For 6 films that contain rubidium, the ionisation energy, band gap and electron affinity were calculated with HSE03, using VASP. The table collects the results. Before these calculations, all structures were relaxed with a different method, PBE.

| crystal | crystal structure | film | ionisation energy (eV) | band gap (eV) | electron affinity (eV) |
|---|---|---|---|---|---|
| CsRbClF(110) | P4mm | 9.5 Å | 6.662 | 5.606 | 1.1 |
| Rb2KScH6(110) | Fm-3m | 13.0 Å | 5.230 | 3.721 | 1.5 |
| RbKIBr(110) | P4/mmm | 14.1 Å | 6.395 | 4.788 | 1.6 |
| CsRb2Bi(0001) | – | 12 Å, Cs at the surface | 2.123 | 0.341 | 1.8 |
| Rb2KBi(0001) | – | 12 Å, K at the surface | 2.594 | 0.364 | 2.2 |
| RbAsF6(11-20) | R-3 | 7.8 Å | 11.088 | 7.249 | 3.8 |

RbAsF6(11-20) has the largest band gap in the table, 7.249 eV, and CsRb2Bi(0001) has the smallest, at 0.341 eV. Every crystal holds the same place in the ranking by ionisation energy as in the ranking by band gap.